Fermi velocity, lattice parameter a and net spin moment per atom of crystals with the half-Heusler structure that contain silicon

All values below are calculated results, not measurements: Fermi velocity, lattice parameter a and net spin moment per atom of 11 crystals with the half-Heusler structure that contain silicon, obtained with r2SCAN using VASP 6.6.1.

| crystal | mean Fermi velocity (×10⁵ m/s) | a (Å) | net moment per atom (μB) |
|---|---|---|---|
| MnAgSi | 9.3 | 6.004 | 1.38 |
| MnAuSi | 9.1 | 5.987 | 1.36 |
| MnHgSi | 6.6 | 6.243 | 1.58 |
| MnPtSi | 6.2 | 5.827 | 1.16 |
| VWSi | 4.0 | 5.887 | 0.38 |
| HfCoSi | 2.3 | 5.746 | 0.33 |
| CoMoSi | 2.0 | 5.517 | 0.30 |
| PdMoSi | 1.9 | 5.904 | 0.67 |
| VPtSi | 1.8 | 5.795 | 0.33 |
| NiMoSi | 1.8 | 5.577 | 0.63 |
| VNiSi | 1.5 | 5.447 | 0.33 |

The net spin moment per atom of MnHgSi is the largest in the set (1.58 μB), and that of CoMoSi is the smallest (0.30 μB). There is a positive tendency between lattice parameter a and net spin moment per atom. Where the lattice parameter a is larger, the net spin moment per atom is mostly larger too. The tendency breaks for VPtSi and NiMoSi. Although the lattice parameter a of VPtSi (5.795 Å) is larger than that of NiMoSi (5.577 Å), the net spin moment per atom of VPtSi (0.33 μB) is smaller than that of NiMoSi (0.63 μB). 4 of the crystals contain manganese. Their mean net spin moment per atom is 1.37 μB, compared with 0.42 μB for the rest.